Calculations with LDA in CP2K were carried out for 15 crystals that contain aluminium, and the resulting density, density of states near the Fermi level and band gap are collected in the table. Measured volumes are usually slightly larger than those from LDA, and measured densities correspondingly slightly lower.

| crystal | density (g/cm³) | DOS within 0.2 eV of the Fermi level (states/eV per atom) | band gap (eV) |
|---|---|---|---|
| Al2GaBiAs2 (P3m1) | 5.350 | 0.038 | 0.00 |
| AlGa3PN3 (P3m1) | 4.948 | 0.057 | 0.00 |
| ZnAl2GeO6 (P-6m2) | 4.770 | 0.076 | 0.00 |
| Al2InAsN4 (P-42m) | 4.993 | 0.137 | 0.00 |
| AlCuS2 (Amm2) | 3.864 | 0.153 | 0.00 |
| MgAl2GeC (P3m1) | 3.611 | 0.183 | 0.00 |
| CrAlF5 (Immm) | 3.623 | 0.207 | 0.00 |
| Al3Cu (P4/mmm) | 4.211 | 0.283 | 0.00 |
| Al4Cu (I4/m) | 3.916 | 0.339 | 0.00 |
| AlIn3As4 (Pmmm) | 6.461 | 0.361 | 0.00 |
| Ti3Al4Mo3 (Amm2) | 5.980 | 0.427 | 0.00 |
| Al4Sb3As (Cmmm) | 5.584 | 0.445 | 0.00 |
| Al4Co (I4/m) | 4.149 | 0.448 | 0.00 |
| LaAl6 (Pm-3m) | 2.380 | 0.465 | 0.00 |
| Cr3AlB4 (Pmmm) | 5.675 | 0.465 | 0.00 |

The lowest density is obtained for LaAl6 (2.380 g/cm³) and the highest density for AlIn3As4 (6.461 g/cm³). No consistent tendency linking density to density of states near the Fermi level can be made out from these data. A mean density of 5.597 g/cm³ is obtained for the 4 crystals that contain arsenic, compared with 4.284 g/cm³ for the others.